With SIESTA 5.4.2, the work function, density of states near the Fermi level and surface energy were computed at the PBEsol level for 13 films with (11-20) faces, which are collected in the following table.

| crystal | crystal structure | film | work function (eV) | DOS within 0.2 eV of the Fermi level (states/eV per atom) | surface energy (J/m²) |
|---|---|---|---|---|---|
| TaHgS2(11-20) | R-3m | 5.0 Å | 4.892 | 0.260 | 0.9 |
| TaSiC2(11-20) | P6_3mc | 4.8 Å | 4.095 | 0.301 | 2.1 |
| VGaC2(11-20) | P3m1 | 8.4 Å | 3.980 | 0.377 | 1.6 |
| CrCuSe2(11-20) | R3m | 3.7 Å | 4.954 | 0.466 | 0.5 |
| KAgMo2C2(11-20) | P-6m2 | 7.8 Å | 2.577 | 0.480 | 1.3 |
| S(11-20) | Pm-3m | 16.0 Å | 5.060 | 0.484 | 0.5 |
| TiNiSi4(11-20) | R-3m | 3.6 Å | 4.146 | 0.494 | 1.7 |
| TaVN2(11-20) | P-6m2 | 5.7 Å | 3.837 | 0.523 | 3.4 |
| TiAlMoC(11-20) | P-3m1 | 7.6 Å | 3.401 | 0.664 | 2.9 |
| TiW2CN2(11-20) | P-6m2 | 5.7 Å | 4.071 | 0.674 | 3.7 |
| WMoN(11-20) | R3m | 4.3 Å | 3.903 | 0.772 | 3.3 |
| TiBeB(11-20) | P-6m2 | 6.6 Å | 4.229 | 0.796 | 3.8 |
| CoCu(11-20) | WC type | 7.4 Å | 4.335 | 1.147 | 2.7 |

The average surface energy differs between the 3 crystals that contain nitrogen (3.5 J/m²) and the rest of the table (1.8 J/m²). Crystals with a higher surface energy tend to have a higher density of states near the Fermi level as well. Against this tendency, the density of states near the Fermi level of TaSiC2(11-20) (0.301 states/eV per atom) is lower than that of S(11-20) (0.484 states/eV per atom), even though the surface energy of TaSiC2(11-20) (2.1 J/m²) is higher than that of S(11-20) (0.5 J/m²).